# Crystals of three elements: formation energy, volume per atom and maximum atomic spin moment

Calculations with PBE in VASP 6.6.1 gave the formation energy, volume per atom and maximum atomic spin moment listed here. The table holds 12 crystals of three elements. Note on the mass column: it is taken from the formula, not from the calculations.

```
crystal             mean atomic mass (u)  formation energy (eV/atom)  volume per atom (Å³)  max. spin moment of an atom (μB)
NbVO4 (Pmmm)                          35                       −2.47                  11.2                               1.6
V2CrB2 (P4/mbm)                       35                       −0.70                   9.6                               0.0
V6BC3 (P-3m1)                         35                       −0.41                  10.4                               0.0
Sc2Cr3Si5 (Ibam)                      39                       −0.42                  14.8                               0.0
V2Co21B6 (Fm-3m)                      48                       −0.25                   9.7                               1.6
LaFe8Si5 (I4/mcm)                     52                       −0.43                  12.8                               1.8
LaMnSi3 (P6_3/mmc)                    56                       −0.51                  17.1                               1.5
Ti6Co16Ge7 (Fm-3m)                    60                       −0.38                  12.5                               0.0
Fe2TeO (P2_1/m)                       64                       −0.41                  17.5                               3.2
Mn4SbAs3 (P-6m2)                      71                       −0.17                  17.1                               3.1
YMnAs2 (P4/nmm)                       73                       −0.82                  18.6                               1.9
Mn3FeTe4 (C2/m)                       91                       −0.06                  22.4                               3.9
```

The largest volume per atom in the table belongs to Mn3FeTe4. The smallest belongs to V2CrB2. Compare mean atomic mass and volume per atom. In most cases, the crystal with the higher mean atomic mass also has the larger volume per atom. The tendency does not hold for V2Co21B6 and NbVO4. The mean atomic mass is 48 u for V2Co21B6 and 35 u for NbVO4. The volume per atom is 9.7 Å³ for V2Co21B6 and 11.2 Å³ for NbVO4, so smaller for V2Co21B6. A further exception is Ti6Co16Ge7 compared with Sc2Cr3Si5. Ti6Co16Ge7 has a higher mean atomic mass (60 u vs. 39 u), but its volume per atom is smaller (12.5 Å³ vs. 14.8 Å³).